Ionisation energy, electron affinity and minimum direct gap: sheets that contain oxygen

Each of the 15 sheets that contain oxygen in this table has its ionisation energy, electron affinity and minimum direct gap given, calculated with HSE06@PBE in GPAW 26.7.0. All structures were first relaxed with r2SCAN+D3(BJ). The calculations here then started from them.

```
crystal           form  ionisation energy (eV)  electron affinity (eV)  minimum direct gap (eV)
ZnH2O2        2 layers                    5.39                    1.17                      4.3
CdH2O2        3 layers                    5.58                    2.06                      3.6
Sb2S2O        2 layers                    5.76                    3.38                      2.5
LiHO          3 layers                    6.36                    0.83                      5.5
As2O3         3 layers                    6.69                    1.85                      4.8
AlHO2         2 layers                    6.97                    0.94                      6.0
LaIO      single layer                    7.20                    1.81                      5.4
SbPO4         2 layers                    7.28                    1.80                      5.7
Ge3Sb2O9  single layer                    7.34                    1.74                      5.6
AgNO2         3 layers                    7.40                    5.05                      2.9
SbAsO4    single layer                    7.53                    2.40                      5.1
Hg4TeSO8  single layer                    7.97                    4.25                      3.8
AlClO         3 layers                    8.87                    1.41                      7.6
ZrMo2O8       2 layers                    9.99                    4.96                      5.1
TeSeO6    single layer                   10.51                    6.06                      4.7
```

The minimum direct gap ranges from 2.5 eV for Sb2S2O up to 7.6 eV for AlClO. Crystals with a larger minimum direct gap mostly have a smaller electron affinity. Compare LaIO and ZnH2O2. The minimum direct gap of LaIO is larger, 5.4 eV against 4.3 eV, but its electron affinity is larger: 1.81 eV against 1.17 eV. ZrMo2O8 against CdH2O2 is another exception. ZrMo2O8 has the larger minimum direct gap, 5.1 eV against 3.6 eV, yet its electron affinity is larger: 4.96 eV against 2.06 eV.